### Table of electron affinity, ionisation energy and minimum direct gap for films with (0001) faces

Calculations with HSE03 in VASP 6.6.1 gave the electron affinity, ionisation energy and minimum direct gap of the 8 films with (0001) faces listed here. The geometries used here came from an earlier relaxation with PBEsol.

```
crystal          crystal structure                    film  electron affinity (eV)  ionisation energy (eV)  minimum direct gap (eV)
SrMgTi2O6(0001)                  –  9 Å, Sr at the surface                     0.8                    3.99                      3.3
MgTiO3(0001)                     –  9 Å, Mg at the surface                     1.9                    6.92                      5.1
YbMg2Sb2(0001)               P-3m1                  14.8 Å                     2.6                    4.09                      2.2
MgTi2SnO6(0001)                  –  9 Å, Sn at the surface                     2.6                    6.36                      4.0
Sc2O3(0001)                      –   7 Å, O at the surface                     3.0                    9.37                      6.5
MgTi2GeO6(0001)                  –  9 Å, Ge at the surface                     3.4                    6.69                      3.5
Si3N4(0001)                 P6_3/m                   7.3 Å                     3.5                    6.47                      3.0
Te(0001)                    P3_121                   6.0 Å                     4.8                    5.53                      1.3
```

Crystals with a higher ionisation energy tended to have a larger minimum direct gap as well. Not every crystal followed this tendency. Te(0001), with an ionisation energy of 5.53 eV, had a higher ionisation energy than SrMgTi2O6(0001) (3.99 eV), yet its minimum direct gap of 1.3 eV was smaller than the 3.3 eV of SrMgTi2O6(0001). The minimum direct gap ranged from 1.3 eV for Te(0001) to 6.5 eV for Sc2O3(0001). Divided into the 5 crystals that contain oxygen and the remaining ones, the table gave mean values of minimum direct gap of 4.5 eV and 2.2 eV.